The values of distance to the site's neighbours and maximum gap near the Fermi level in the table come from PBE calculations in VASP on 10 point defects in crystals that contain gallium.

| crystal | crystal structure | defect | mean distance to neighbours (Å) | max. gap near the Fermi level (eV) |
|---|---|---|---|---|
| GaInN2 | P-4m2 | Si-doped, −2% biaxial strain in the (001) plane, cell of 32 atoms | 1.80 | 0.3 |
| Al3GaIn2N6 | P31m | Si-doped, cell of 36 atoms | 1.83 | 1.3 |
| ScAlGa2N4 | P3m1 | Zn-doped, cell of 32 atoms | 2.07 | 2.2 |
| MgAlGaO4 | R3m | Ge-doped, cell of 28 atoms | 2.19 | 1.4 |
| GaAlP2 | Cm | 25% Zn | 2.37 | 1.4 |
| GaAlAs2 | P3m1 | Si-doped, cell of 36 atoms | 2.44 | 0.6 |
| Ga2AsP | Cm | 25% S | 2.49 | 0.4 |
| AlGaIn4P6 | Pm | As-doped, cell of 24 atoms | 2.58 | 0.8 |
| GaAl3As4 | Pm | In-doped, cell of 32 atoms | 2.64 | 1.1 |
| LiGaS2 | R3m | 7.14% Br | 2.78 | 0.6 |

Across the table, the distance to the site's neighbours gives no clear guide to the maximum gap near the Fermi level.